Below are 11 point defects in crystals that contain lead with their maximum gap near the Fermi level, distance to the site's neighbours and change in volume per atom. All values are calculated, with PBE in VASP.

```
crystal	crystal structure	defect	max. gap near the Fermi level (eV)	mean distance to neighbours (Å)	change in volume (%)
SnPb3S4	P4/mmm	25% I	0.411	3.2150	12.68
HfTiPb2O6	Pmm2	La-doped, cell of 40 atoms	2.349	2.4699	8.97
TaAlPb2O6	Pmm2	16.7% F	1.730	2.0850	3.36
Na6PbO5	I4mm	5.56% Cd	0.651	2.2283	2.03
CdSnPb4Te6	P-3m1	Sb-doped, cell of 36 atoms	0.499	3.1547	0.39
PbTiO3	P4mm	Ga-doped, cell of 30 atoms	1.134	2.0482	0.22
ZrTiPb2O6	P4mm	Hf-doped, cell of 40 atoms	2.443	2.0651	-0.75
Pb5Te4Se	Fmmm	Ga-doped, cell of 30 atoms	0.599	3.1887	-0.96
Pb5SeS4	Immm	12.5% P	0.300	2.9313	-1.04
Li4PbSe2I2	P4/mmm	Te-doped, cell of 36 atoms	0.719	2.8541	-1.16
SnPb2O4	P4_2/mbc	Al-doped, cell of 28 atoms	2.169	1.9816	-4.17
```

Where the distance to the site's neighbours is larger, the maximum gap near the Fermi level tends to be smaller. I note La-doped HfTiPb2O6 and Ga-doped PbTiO3 as one departure from the rule. The distance to the site's neighbours of La-doped HfTiPb2O6 (2.4699 Å) is larger than that of Ga-doped PbTiO3 (2.0482 Å), and still its maximum gap near the Fermi level, 2.349 eV, is larger than 1.134 eV. The 6 crystals that contain oxygen have a mean maximum gap near the Fermi level of 1.746 eV, the others one of 0.506 eV. In this table the largest maximum gap near the Fermi level belongs to Hf-doped ZrTiPb2O6, with 2.443 eV, and the smallest maximum gap near the Fermi level to Pb5SeS4 with 12.5% P, with 0.300 eV. The maximum gap near the Fermi level of Ga-doped PbTiO3 is 1.134 eV and that of Hf-doped ZrTiPb2O6 is 2.443 eV, although the distance to the site's neighbours of the two hardly differs (2.0482 Å and 2.0651 Å).